Results for films that contain indium: band gap, mean nearest-neighbour distance and electron affinity

The table lists the band gap, mean nearest-neighbour distance and electron affinity of 10 films that contain indium, which we calculate with PBE in VASP 6.6.1.

```
crystal         crystal structure                    film  band gap (eV)  mean nearest-neighbour distance (Å)  electron affinity (eV)
InSb(11-20)              wurtzite                   4.7 Å          1.398                               2.8202                   3.592
AlIn2As3(010)                  Cc                   6.4 Å          0.472                               2.5332                   4.587
ScInO3(100)                  C2/m                  17.5 Å          1.988                               2.0700                   4.143
In2AsN(10-10)                   –   8 Å, N at the surface          0.183                               2.3667                   4.582
InAs(110)             zinc blende                  10.9 Å          0.582                               2.6646                   4.266
YScInN3(110)                    –  10 Å, Y at the surface          0.718                               2.2581                   2.995
In2SbAs(110)                    –  9 Å, As at the surface          0.564                               2.7434                   4.155
AlInAsP(11-20)                R3m                   4.1 Å          1.950                               2.4088                   3.616
GaIn2N3(100)               Cmc2_1                  10.4 Å          0.496                               2.0261                   4.665
AlIn2Sb3(100)               I-4m2                   4.6 Å          1.052                               2.7479                   3.797
```

Sorting the rows by electron affinity shows that the band gap mostly drops along the way, so a larger electron affinity tends to mean a smaller band gap. ScInO3(100) and YScInN3(110) go against this tendency: ScInO3(100) has the larger electron affinity (4.143 eV against 2.995 eV), yet its band gap is larger, 1.988 eV against 0.718 eV. The tendency fails for GaIn2N3(100) and In2AsN(10-10) too. Here GaIn2N3(100) reaches the larger electron affinity (4.665 eV against 4.582 eV), and yet the band gap of GaIn2N3(100) is larger than that of In2AsN(10-10), at 0.496 eV compared with 0.183 eV. ScInO3(100) has the largest band gap in the table, 1.988 eV, and In2AsN(10-10) has the smallest band gap, 0.183 eV. Among the crystals that contain nitrogen, 3 in all, the mean band gap is 0.466 eV. For the rest it is 1.144 eV. We find nearly the same electron affinity for ScInO3(100) and In2SbAs(110), 4.143 eV and 4.155 eV, while their values of band gap, 1.988 eV and 0.564 eV, differ clearly.